**Computed density of states near the Fermi level, surface energy, work function and maximum atomic spin moment for films with (10-10) faces**

Here are the density of states near the Fermi level, surface energy, work function and maximum atomic spin moment I calculated for 9 films with (10-10) faces, using PBEsol as implemented in VASP.

\begin{tabular}{lrrrrrr}
\hline
crystal & crystal structure & film & DOS within 0.2 eV of the Fermi level (states/eV per atom) & surface energy (J/m²) & work function (eV) & max. spin moment of an atom (μB) \\
\hline
MnBi(10-10) & NiAs type & 7.3 Å & 0.524 & 0.82 & 4.43 & 3.534 \\
MnSb(10-10) & NiAs type & 13.8 Å & 0.684 & 1.05 & 4.59 & 3.220 \\
FePd(10-10) & R-3m & 5.4 Å & 0.937 & 2.00 & 4.59 & 3.008 \\
CrFeSb2(10-10) & P-3m1 & 13.6 Å & 0.934 & 1.35 & 4.59 & 2.887 \\
MnCoS2(10-10) & P-3m1 & 8.5 Å & 0.647 & 0.67 & 5.12 & 2.596 \\
Co3Ni2Ir(10-10) & P-3m1 & 4.4 Å & 1.514 & 2.67 & 4.90 & 1.853 \\
Co3IrRu2(10-10) & P-3m1 & 4.5 Å & 1.441 & 2.89 & 4.72 & 1.705 \\
MgCo2(10-10) & P6\_3/mmc & 12.3 Å & 1.076 & 1.77 & 3.84 & 1.588 \\
BaMoS3(10-10) & P6\_3/mmc & 17.3 Å & 0.460 & 0.31 & 3.68 & 1.057 \\
\hline
\end{tabular}

No crystal in the table has a surface energy above that of Co3IrRu2(10-10), which is 2.89 J/m², or below that of BaMoS3(10-10), which is 0.31 J/m². The surface energy follows the density of states near the Fermi level fairly well, in the sense that crystals whose density of states near the Fermi level is higher mostly have a higher surface energy too. MnCoS2(10-10) and MnBi(10-10) go against the trend. With a density of states near the Fermi level of 0.647 states/eV per atom, MnCoS2(10-10) lies above MnBi(10-10) at 0.524 states/eV per atom, while its surface energy is lower, at 0.67 J/m² against 0.82 J/m². The mean surface energy is 0.85 J/m² for the 3 crystals that contain manganese and 1.83 J/m² for all the others.